# Computed density of states near the Fermi level and maximum atomic spin moment of selected point defects in crystals that contain iron

The table lists the density of states near the Fermi level and maximum atomic spin moment of 13 point defects in crystals that contain iron, calculated with PBE in Quantum ESPRESSO 7.5. The calculations used structures previously relaxed with PBEsol.

<table>
<tr><th>crystal</th><th>crystal structure</th><th>defect</th><th>DOS within 0.4 eV of the Fermi level (states/eV per atom)</th><th>max. spin moment of an atom (μB)</th></tr>
<tr><td>Ba2MnFeO6</td><td>P4/mmm</td><td>16.7% F</td><td>0.24</td><td>3.002</td></tr>
<tr><td>Fe2AsCl</td><td>–</td><td>25% Te, sheet</td><td>0.59</td><td>2.288</td></tr>
<tr><td>LiFeP</td><td>P4/nmm</td><td>25% Cr</td><td>0.66</td><td>0.574</td></tr>
<tr><td>MnFeNi5Pt</td><td>P4/mmm</td><td>20% Li</td><td>0.72</td><td>3.301</td></tr>
<tr><td>Fe3Ni8Pt</td><td>Pmmm</td><td>12.5% Co</td><td>0.76</td><td>2.951</td></tr>
<tr><td>Fe3Co</td><td>R-3m</td><td>20% Ni</td><td>0.77</td><td>2.507</td></tr>
<tr><td>Fe3Co4Ni5</td><td>Pm</td><td>20% Au</td><td>0.81</td><td>2.778</td></tr>
<tr><td>Fe3Ni2</td><td>P4/mmm</td><td>16.7% Co</td><td>0.88</td><td>2.580</td></tr>
<tr><td>AlFe3</td><td>Fm-3m</td><td>25% Sn</td><td>0.89</td><td>2.514</td></tr>
<tr><td>InFe3C</td><td>Pm-3m</td><td>25% Al</td><td>0.94</td><td>1.194</td></tr>
<tr><td>FeCoNi</td><td>I4mm</td><td>20% Zn</td><td>1.06</td><td>2.567</td></tr>
<tr><td>VFe2Sn</td><td>Heusler</td><td>25% Sb</td><td>1.06</td><td>0.787</td></tr>
<tr><td>Fe5Co4Pt</td><td>P4/mmm</td><td>25% Ni</td><td>1.15</td><td>2.825</td></tr>
</table>

Sorting the crystals by density of states near the Fermi level does not produce any clear ordering in maximum atomic spin moment. Fe5Co4Pt with 25% Ni has the highest density of states near the Fermi level in the table (1.15 states/eV per atom), and Ba2MnFeO6 with 16.7% F the lowest density of states near the Fermi level (0.24 states/eV per atom).